The table below collects the mean nearest-neighbour distance and work function of 14 films with (001) faces, all of which were calculated at the PBE level with VASP.

| crystal | crystal structure | film | mean nearest-neighbour distance (Å) | work function (eV) |
|---|---|---|---|---|
| In(001) | bcc | 7.6 Å | 3.2656 | 3.9 |
| HgSb4(001) | P2_1/c | 9.5 Å | 2.8878 | 4.5 |
| Hf2Cu(001) | I4/mmm | 22.3 Å | 2.8270 | 3.9 |
| Ta(001) | bcc | 6.6 Å | 2.7928 | 3.8 |
| TiAl2(001) | I4_1/amd | 6.0 Å | 2.7438 | 4.2 |
| Tc(001) | fcc | 21.3 Å | 2.6934 | 4.5 |
| W2Mo(001) | – | 14 Å, W at the surface | 2.6844 | 4.2 |
| Ir(001) | fcc | 5.8 Å | 2.6770 | 5.4 |
| HfTiMo2(001) | – | 10 Å, Hf at the surface | 2.6663 | 3.3 |
| AlAs(001) | rock salt | 13.3 Å | 2.5966 | 4.7 |
| AgAs2(001) | Pnnm | 4.5 Å | 2.5049 | 4.1 |
| TiSi2(001) | Cmcm | 12.5 Å | 2.4822 | 4.4 |
| HfNi4Si2Ge(001) | – | 12 Å, Hf at the surface | 2.3294 | 3.4 |
| Fe4B3(001) | C2/c | 11.2 Å | 1.9443 | 4.5 |

HfTiMo2(001) has the smallest work function in the table, 3.3 eV, whereas that of Ir(001), 5.4 eV, is the largest. Within this table, the work function and the mean nearest-neighbour distance show no clear relation to each other. The 3 crystals that contain hafnium have a mean work function of 3.5 eV, compared with 4.4 eV for the remainder.